## How crystals that contain oxygen differ in band gaps

Calculations with SCAN in VASP give the band gaps of 13 crystals that contain oxygen, collected in the table below. The structures themselves come from an earlier relaxation with PBE. The column for mean atomic mass is the exception here: it is read off the formula, not computed.

```
crystal       structure  mean atomic mass (u)  band gap (eV)
ScAlO3           I4/mcm                 23.99            3.2
BaSrCu4B4O12       I422                 32.47            1.3
ZrHClO             Pmm2                 35.92            0.0
SrTiO3           I4/mcm                 36.70            2.2
Fe2SO              R-3m                 39.94            0.0
ZnCuO2             P3m1                 40.23            0.0
W2SO9              Cmmm                 45.31            0.0
Sr3Zr2O7         I4/mmm                 46.44            3.7
CoAgO2           P4/mmm                 49.70            0.0
Rb2TaNbO6          I4mm                 54.08            2.3
ZrWO4                Pc                 56.51            0.0
Sr2Bi2O5         P2_1/c                 74.80            2.4
Cs6IClO2          P-6m2                 99.18            2.0
```

No clear pattern links mean atomic mass and band gap among these crystals. Split the table in two. The 4 crystals that contain strontium average 2.4 eV in band gap, the remainder 0.8 eV.